Results for crystals with the half-Heusler structure: Fermi velocity and density of states near the Fermi level

Calculations with PBEsol, performed in FLEUR, provide the Fermi velocity and density of states near the Fermi level of the 10 crystals with the half-Heusler structure tabulated below. Structural relaxation had been performed separately, with PBE, before the values reported here were computed. No calculation is involved in the mean atomic mass, which is fixed by the chemical formula.

| crystal | mean atomic mass (u) | mean Fermi velocity (×10⁵ m/s) | DOS within 0.2 eV of the Fermi level (states/eV per atom) |
|---|---|---|---|
| MnNiSb | 78 | 7.831 | 0.255 |
| CdAuSb | 144 | 8.931 | 0.307 |
| CdCuSb | 99 | 8.538 | 0.332 |
| CoPtSi | 94 | 5.405 | 0.536 |
| NiPtSi | 94 | 5.465 | 0.540 |
| IrMoSi | 105 | 3.765 | 0.742 |
| YPdGe | 89 | 2.589 | 1.137 |
| YInPd | 103 | 2.661 | 1.434 |
| CuClF | 39 | 0.653 | 2.437 |
| LiCeBi | 119 | 0.944 | 3.066 |

The highest Fermi velocity in the table belongs to CdAuSb (8.931 ×10⁵ m/s), whereas the lowest Fermi velocity is found for CuClF (0.653 ×10⁵ m/s). Ordering the crystals by Fermi velocity shows that the density of states near the Fermi level mostly runs the other way. Those with a higher Fermi velocity usually have a lower density of states near the Fermi level. The trend does not hold for all pairs. The Fermi velocity of CdAuSb is higher than that of MnNiSb (8.931 ×10⁵ m/s against 7.831 ×10⁵ m/s), but its density of states near the Fermi level is higher (0.307 states/eV per atom against 0.255 states/eV per atom). Taken as a group, the 3 crystals that contain antimony have a mean Fermi velocity of 8.433 ×10⁵ m/s, against 3.069 ×10⁵ m/s for the rest of the table.